Calculated density of states near the Fermi level, mean nearest-neighbour distance and density of crystals that contain aluminium

Using r2SCAN in GPAW, we calculated the density of states near the Fermi level, mean nearest-neighbour distance and density of 10 crystals that contain aluminium, and the results are collected in the table below. Unlike the other columns, the mean atomic mass was not calculated but simply read off the chemical formula.

```
crystal            DOS within 0.2 eV of the Fermi level (states/eV per atom)  mean nearest-neighbour distance (Å)  density (g/cm³)  mean atomic mass (u)
Al2AsN (P-4m2)                                                         0.131                                 2.09             3.78                 35.72
AlBSb2 (R3m)                                                           0.017                                 2.39             4.94                 70.33
AlAgTe2 (P-42_1m)                                                      0.064                                 2.78             6.22                 97.51
Ti4AlPbC2 (P-6m2)                                                      0.334                                 2.33             6.35                 56.21
AlMoB (Cmcm)                                                           0.215                                 2.16             6.40                 44.58
AlAg (Cmmm)                                                            0.250                                 2.72             6.67                 67.43
TiAl2Ru3 (P4/mmm)                                                      0.641                                 2.61             8.16                 67.51
AlW (Cmmm)                                                             0.412                                 2.69            11.49                105.41
NaAlPt3 (P6/mmm)                                                       0.313                                 2.61            12.27                127.04
AlW2C (P6_3/mmc)                                                       0.593                                 2.29            12.81                101.67
```

A higher density of states near the Fermi level tends to go with a higher density in this table. The comparison of Ti4AlPbC2 with AlAg goes against the trend. With 0.334 states/eV per atom to 0.250 states/eV per atom, Ti4AlPbC2 has the higher density of states near the Fermi level, but with 6.35 g/cm³ to 6.67 g/cm³, its density is the lower of the two. TiAl2Ru3 has the highest density of states near the Fermi level in the table, 0.641 states/eV per atom, and AlBSb2 the lowest density of states near the Fermi level, 0.017 states/eV per atom.